Using PET-OMAD-S in UPET, we computed the transverse speed of sound, volume per atom, Poisson's ratio and shear modulus of 9 crystals that contain oxygen. The table summarizes what came out.

| crystal | transverse speed of sound (km/s) | volume per atom (Å³) | Poisson's ratio | shear modulus (GPa) |
|---|---|---|---|---|
| BaSrHf2O6 (P4/mmm) | 3.516 | 14.028 | 0.2487 | 99 |
| TaAl2BiO8 (P2) | 3.386 | 10.443 | 0.2965 | 87 |
| SrCd3O4 (Pm-3m) | 2.769 | 13.871 | 0.3031 | 56 |
| LuYV2O8 (I-4m2) | 3.115 | 13.028 | 0.3190 | 51 |
| Li6MoSiO8 (Pm) | 3.536 | 10.504 | 0.2598 | 36 |
| Zn3CdO4 (P3m1) | 2.266 | 12.781 | 0.3886 | 31 |
| Na8SO3 (Pm-3m) | 3.260 | 16.323 | 0.2587 | 24 |
| Rb3VO8 (I-42m) | 1.975 | 15.715 | 0.3063 | 15 |
| KAgO (I4/mmm) | 1.743 | 21.602 | 0.3199 | 13 |

In most rows, a higher transverse speed of sound is paired with a higher shear modulus. Treat this as a tendency, not a rule. Li6MoSiO8 and TaAl2BiO8 go against this tendency. The transverse speed of sound of Li6MoSiO8 (3.536 km/s) is higher than that of TaAl2BiO8 (3.386 km/s), yet its shear modulus (36 GPa) is lower than the shear modulus of TaAl2BiO8 (87 GPa). Na8SO3 and SrCd3O4 are a further exception. The transverse speed of sound is higher for Na8SO3 (3.260 km/s) than for SrCd3O4 (2.769 km/s), but the shear modulus does not follow, since 24 GPa for Na8SO3 is lower than 56 GPa for SrCd3O4. With almost equal transverse speed of sound, 3.516 km/s for BaSrHf2O6 and 3.536 km/s for Li6MoSiO8, the two crystals still differ clearly in shear modulus, at 99 GPa and 36 GPa. Of the crystals listed, BaSrHf2O6 has the highest shear modulus (99 GPa) and KAgO has the lowest shear modulus (13 GPa).